## Crystals that contain aluminium: density and volume per atom

We calculated density and volume per atom for 19 crystals that contain aluminium. The method was r2SCAN. The program was the unnamed code. The results are listed below. The mean atomic mass is derived from the formula, not from the calculations.

| crystal | density (g/cm³) | mean atomic mass (u) | volume per atom (Å³) |
|---|---|---|---|
| AlIn3Sb4 (P-43m) | 5.298 | 107.3 | 33.63 |
| Al3GaSb3P (Pm) | 4.229 | 68.4 | 26.85 |
| AlGa2In3As6 (P1) | 5.215 | 80.0 | 25.48 |
| LaAl2Ga2 (P-3m1) | 4.825 | 66.5 | 22.87 |
| AlSb (R-3m) | 5.468 | 74.4 | 22.58 |
| Al4Sb2PN (R3m) | 3.743 | 49.6 | 21.98 |
| Al3GaAsP3 (Cm) | 3.142 | 39.8 | 21.04 |
| Li2Al2SeS3 (C2) | 2.448 | 30.4 | 20.60 |
| Al4Ga2As3P2N (Cm) | 3.845 | 45.7 | 19.72 |
| TiTaAl2 (C2/m) | 7.227 | 70.7 | 16.24 |
| TaNbAl6 (P4/mmm) | 5.761 | 54.5 | 15.70 |
| AlGa3AsPN2 (Cm) | 4.920 | 46.3 | 15.61 |
| Al3Rh5 (Cmmm) | 9.144 | 74.4 | 13.52 |
| ScAl2InN4 (I-4) | 4.481 | 33.7 | 12.50 |
| AlNi3 (Fm-3m) | 7.664 | 50.8 | 11.00 |
| Sc8Al2GaInN12 (P-1) | 4.903 | 31.9 | 10.81 |
| AlInO3 (R3) | 5.835 | 38.0 | 10.80 |
| YAl4GaN6 (C2) | 5.055 | 29.2 | 9.60 |
| ScAlO3 (P4/mbm) | 4.257 | 24.0 | 9.36 |

The volume per atom ranges from 9.36 Å³ for ScAlO3 to 33.63 Å³ for AlIn3Sb4. Crystals with a higher mean atomic mass mostly have a larger volume per atom as well. AlNi3 and Li2Al2SeS3 are one exception to this. The mean atomic mass of AlNi3 is higher (50.8 u against 30.4 u). Its volume per atom is smaller (11.00 Å³ against 20.60 Å³). For the 4 crystals that contain antimony, the volume per atom averages 26.26 Å³. For all others it averages 15.66 Å³.